Calculated values of density of states near the Fermi level and work function are reported here for 10 sheets that contain sulfur. All calculations used PBEsol as implemented in GPAW 26.7.0. The geometries were taken from a previous relaxation with PBE+D3(BJ).

```
crystal	form	DOS within 0.2 eV of the Fermi level (states/eV per atom)	work function (eV)
Nb3MoS8	single layer	0.656	6.20
NbS2	4 layers	0.846	6.17
ScNbS4	3 layers	0.129	6.15
VSnS4	single layer	0.439	5.98
Ta2WS6	single layer	0.527	5.97
HfVS4	2 layers	0.471	5.89
TaNbSe2S2	2 layers	0.695	5.82
VS2	3 layers	0.677	5.57
ZrTaS4	4 layers	0.365	5.37
TaS2	2 layers	0.491	5.19
```

In this table, work function and density of states near the Fermi level appear unrelated.